## On the formation energies of crystals of space group P3m1

For 8 crystals of space group P3m1, the formation energies were computed with GPAW using PBEsol. The values are collected in the table below. The column for mean atomic mass stands apart from the others, being derived from the formula rather than calculated.

| crystal | mean atomic mass (u) | formation energy (eV/atom) |
|---|---|---|
| TaSn2B | 107.29 | 0.4757 |
| YIn4Sb3N8 | 64.10 | 0.1162 |
| Zn2NCl | 45.05 | -0.3154 |
| HfTiTa2Nb2C6 | 70.51 | -0.7797 |
| Mg5HgTe4Se2 | 82.54 | -0.7843 |
| Nb6WC2N5 | 59.67 | -0.9437 |
| MgCd3O4 | 53.19 | -1.3881 |
| Zr4Hf2CS5 | 74.52 | -1.4299 |

At the upper end of the formation energy values stands TaSn2B with 0.4757 eV/atom. The lower end is held by Zr4Hf2CS5, with -1.4299 eV/atom. In this set, knowing the formation energy of a crystal says little about its mean atomic mass. A mean formation energy of -1.0511 eV/atom holds for the 3 crystals that contain carbon, and one of -0.3792 eV/atom for all other entries.